Computed mean nearest-neighbour distance and surface energy in films with (11-20) faces

For 14 films with (11-20) faces, the mean nearest-neighbour distance and surface energy were calculated with PET-OMAD-S, using UPET 0.3.1. The values are collected below.

```json
[
  {"crystal": "Pb5Se2S3(11-20)", "crystal structure": "R-3m", "film": "6.3 Å", "mean nearest-neighbour distance (Å)": 2.769, "surface energy (J/m²)": 0.6},
  {"crystal": "HfCdAu2Sn2(11-20)", "crystal structure": "R3m", "film": "6.9 Å", "mean nearest-neighbour distance (Å)": 2.755, "surface energy (J/m²)": 1.1},
  {"crystal": "CdHg4Te4Se(11-20)", "crystal structure": "R3m", "film": "6.8 Å", "mean nearest-neighbour distance (Å)": 2.727, "surface energy (J/m²)": 0.2},
  {"crystal": "Cd2Hg2Te3Se(11-20)", "crystal structure": "R3m", "film": "6.9 Å", "mean nearest-neighbour distance (Å)": 2.708, "surface energy (J/m²)": 0.2},
  {"crystal": "Cd2Pb3Te2S3(11-20)", "crystal structure": "R3m", "film": "6.3 Å", "mean nearest-neighbour distance (Å)": 2.688, "surface energy (J/m²)": 0.4},
  {"crystal": "LiZnSb(11-20)", "crystal structure": "P6_3mc", "film": "8.7 Å", "mean nearest-neighbour distance (Å)": 2.650, "surface energy (J/m²)": 0.6},
  {"crystal": "PdSe(11-20)", "crystal structure": "NiAs type", "film": "3.9 Å", "mean nearest-neighbour distance (Å)": 2.474, "surface energy (J/m²)": 0.6},
  {"crystal": "NiRuGe4(11-20)", "crystal structure": "R-3m", "film": "8.1 Å", "mean nearest-neighbour distance (Å)": 2.412, "surface energy (J/m²)": 1.1},
  {"crystal": "Ga2In2AsP3(11-20)", "crystal structure": "R3m", "film": "4.1 Å", "mean nearest-neighbour distance (Å)": 2.370, "surface energy (J/m²)": 0.6},
  {"crystal": "Y2ScInN4(11-20)", "crystal structure": "R-3m", "film": "6.7 Å", "mean nearest-neighbour distance (Å)": 2.151, "surface energy (J/m²)": 2.0},
  {"crystal": "WN(11-20)", "crystal structure": "WC type", "film": "5.7 Å", "mean nearest-neighbour distance (Å)": 2.088, "surface energy (J/m²)": 1.8},
  {"crystal": "HfB2(11-20)", "crystal structure": "P6/mmm", "film": "10.9 Å", "mean nearest-neighbour distance (Å)": 2.007, "surface energy (J/m²)": 3.4},
  {"crystal": "V2C(11-20)", "crystal structure": "CdI2 type", "film": "5.7 Å", "mean nearest-neighbour distance (Å)": 1.955, "surface energy (J/m²)": 3.7},
  {"crystal": "ScGaN2(11-20)", "crystal structure": "P3m1", "film": "6.8 Å", "mean nearest-neighbour distance (Å)": 1.925, "surface energy (J/m²)": 1.4}
]
```

The mean surface energy is 0.3 J/m² for the 3 crystals that contain tellurium and 1.5 J/m² for those that do not. On the whole, the mean nearest-neighbour distance falls as the surface energy rises: where the surface energy is higher, the mean nearest-neighbour distance tends to be smaller. Compare Pb5Se2S3(11-20) and Cd2Hg2Te3Se(11-20): the surface energy is 0.6 J/m² for Pb5Se2S3(11-20) and 0.2 J/m² for Cd2Hg2Te3Se(11-20), while the mean nearest-neighbour distance is 2.769 Å and 2.708 Å. So here the higher surface energy goes with the larger mean nearest-neighbour distance.